**Change in volume per atom and distance to the site's neighbours for a set of point defects in crystals that contain titanium**

Below are the change in volume per atom and distance to the site's neighbours of 9 point defects in crystals that contain titanium. All values were calculated with CHGNet 0.3.0, using the chgnet package.

| crystal | crystal structure | defect | change in volume (%) | mean distance to neighbours (Å) |
|---|---|---|---|---|
| TiSi2 | Cmcm | 10% Hf | 1.683 | 2.77 |
| Ti2NbAl9 | C2/m | Mn-doped, cell of 36 atoms | -1.239 | 2.73 |
| TiSi | Pnma | 6.25% Ta | 0.157 | 2.64 |
| ZrTiPb2O6 | P4mm | 8.33% Cl | 14.207 | 2.56 |
| YTiAl2O6 | R3 | 12.5% Pb | 5.046 | 2.47 |
| CaTiO3 | Pnma | P-doped, cell of 40 atoms | 5.198 | 2.27 |
| TiZnO3 | R-3 | Sc-doped, cell of 40 atoms | 1.020 | 2.11 |
| BaSrTi2O6 | P4mm | Ni-doped, cell of 40 atoms | 0.054 | 2.06 |
| ThTi2O6 | C2/c | Mn-doped, cell of 36 atoms | -0.496 | 1.93 |

The change in volume per atom ranges from -1.239 % for Mn-doped Ti2NbAl9 to 14.207 % for ZrTiPb2O6 with 8.33% Cl. Between the distance to the site's neighbours and the change in volume per atom there is no clear relation in this data.